Calculated net spin moments per atom of crystals of space group Im-3 that contain oxygen

We calculate the net spin moments per atom of 10 crystals of space group Im-3 that contain oxygen with r2SCAN, using VASP 6.6.1, and collect the values in the table below. All calculations use structures relaxed beforehand with PBE+U. Unlike the other columns, the mean atomic mass requires no calculation beyond the formula.

| crystal | net moment per atom (μB) | mean atomic mass (u) |
|---|---|---|
| Mn3CdCo4O12 | 0.95 | 35.25 |
| NaMn3Ru4O12 | 0.90 | 39.20 |
| LaCo3Rh4O12 | 0.10 | 45.97 |
| CaMn4Co3O12 | 1.05 | 31.43 |
| MgMn3Cr4O12 | 1.15 | 29.45 |
| SrMn4Co3O12 | 1.05 | 33.81 |
| MgMn4Ni3O12 | 0.30 | 30.61 |
| Mn4CdCo3O12 | 1.05 | 35.05 |
| SrMn3Ge4O12 | 0.25 | 36.75 |
| BaMn4Co3O12 | 1.05 | 36.29 |

The table shows a tendency for the net spin moment per atom to decrease as the mean atomic mass increases. The tendency does not hold between BaMn4Co3O12 and MgMn4Ni3O12: the mean atomic mass is 36.29 u for BaMn4Co3O12 and 30.61 u for MgMn4Ni3O12, but the net spin moment per atom is 1.05 μB for BaMn4Co3O12 and 0.30 μB for MgMn4Ni3O12, so BaMn4Co3O12 has the larger net spin moment per atom. The mean atomic mass hardly separates SrMn3Ge4O12 (36.75 u) from BaMn4Co3O12 (36.29 u), while the net spin moment per atom does: 0.25 μB against 1.05 μB. Of all entries, MgMn3Cr4O12 reaches the largest net spin moment per atom (1.15 μB), while LaCo3Rh4O12 shows the smallest (0.10 μB).